**Substitution energy, distance to the site's neighbours, change in volume per atom and maximum gap near the Fermi level of point defects in crystals that contain selenium**

The following table gives calculated substitution energy, distance to the site's neighbours, change in volume per atom and maximum gap near the Fermi level for 6 point defects in crystals that contain selenium. The calculations used PBE+D3(BJ) and were carried out in the unnamed code.

```json
[
  {"crystal": "MoSeS", "crystal structure": "P-6m2", "defect": "V-doped, cell of 24 atoms", "substitution energy (eV)": -0.1, "mean distance to neighbours (Å)": 2.36, "change in volume (%)": -1.049, "max. gap near the Fermi level (eV)": 0.56},
  {"crystal": "WMoSe2S2", "crystal structure": "P-6m2", "defect": "Re-doped, cell of 24 atoms", "substitution energy (eV)": 1.8, "mean distance to neighbours (Å)": 2.39, "change in volume (%)": 0.123, "max. gap near the Fermi level (eV)": 0.35},
  {"crystal": "WMoSeS3", "crystal structure": "P3m1", "defect": "Nb-doped, cell of 24 atoms", "substitution energy (eV)": -0.8, "mean distance to neighbours (Å)": 2.44, "change in volume (%)": 0.315, "max. gap near the Fermi level (eV)": 0.54},
  {"crystal": "WSeS", "crystal structure": "P-6m2", "defect": "As-doped, cell of 24 atoms", "substitution energy (eV)": 1.6, "mean distance to neighbours (Å)": 2.56, "change in volume (%)": -0.297, "max. gap near the Fermi level (eV)": 0.72},
  {"crystal": "Hf2SeS3", "crystal structure": "P3m1", "defect": "Lu-doped, cell of 24 atoms", "substitution energy (eV)": 0.3, "mean distance to neighbours (Å)": 2.63, "change in volume (%)": -0.232, "max. gap near the Fermi level (eV)": 0.46},
  {"crystal": "ZrSeS", "crystal structure": "P3m1", "defect": "Cl-doped, cell of 27 atoms", "substitution energy (eV)": -0.9, "mean distance to neighbours (Å)": 2.70, "change in volume (%)": -0.524, "max. gap near the Fermi level (eV)": 0.55}
]
```

Sorting by change in volume per atom and by maximum gap near the Fermi level gives broadly opposite orders, since crystals with a larger change in volume per atom tend to have a smaller maximum gap near the Fermi level. When Nb-doped WMoSeS3 and Re-doped WMoSe2S2 are compared, the tendency is reversed: Nb-doped WMoSeS3 has the larger change in volume per atom, 0.315 % against 0.123 %, yet its maximum gap near the Fermi level is larger, 0.54 eV against 0.35 eV. Averaged over the 3 crystals that contain tungsten, the change in volume per atom is 0.047 %, compared with -0.602 % for the remaining crystals.

Each defect is taken as neutral, and its energy is given for exchange of atoms with the pure elements.